This table lists the effective electron mass and band gap of 11 crystals of space group C2, calculated with PBEsol in VASP 6.6.1. The structures used here come from an earlier relaxation with PBE. The mean atomic mass is taken from the formula rather than from the calculations.

| crystal | electron mass (mₑ) | mean atomic mass (u) | band gap (eV) |
|---|---|---|---|
| HfSi4Ge2SnO16 | 0.75 | 34 | 3.68 |
| Si3Ge2O10 | 0.70 | 26 | 4.39 |
| Al4N3F3 | 0.34 | 21 | 2.77 |
| SiSn3S8 | 0.42 | 53 | 2.02 |
| YSc2AlIn2N6 | 0.48 | 43 | 1.52 |
| Hf2GeO6 | 0.63 | 58 | 4.29 |
| CsRbTl2Bi4O8 | 0.70 | 99 | 2.13 |
| Zr2GeO6 | 0.70 | 39 | 4.46 |
| Si4GeSnO12 | 0.61 | 28 | 3.57 |
| YSc4InN6 | 0.33 | 39 | 0.67 |
| Zr3SiGe2N8 | 0.58 | 40 | 1.51 |

The effective electron mass and the band gap mostly move together, so a larger effective electron mass usually means a larger band gap. Zr3SiGe2N8 doesn't follow this tendency: its effective electron mass is larger than that of Al4N3F3 (0.58 mₑ against 0.34 mₑ), yet its band gap is smaller (1.51 eV against 2.77 eV). The 6 crystals that contain oxygen have a mean band gap of 3.75 eV, the others one of 1.70 eV. At 4.46 eV, the band gap of Zr2GeO6 is the largest band gap here. The smallest band gap is that of YSc4InN6, at 0.67 eV.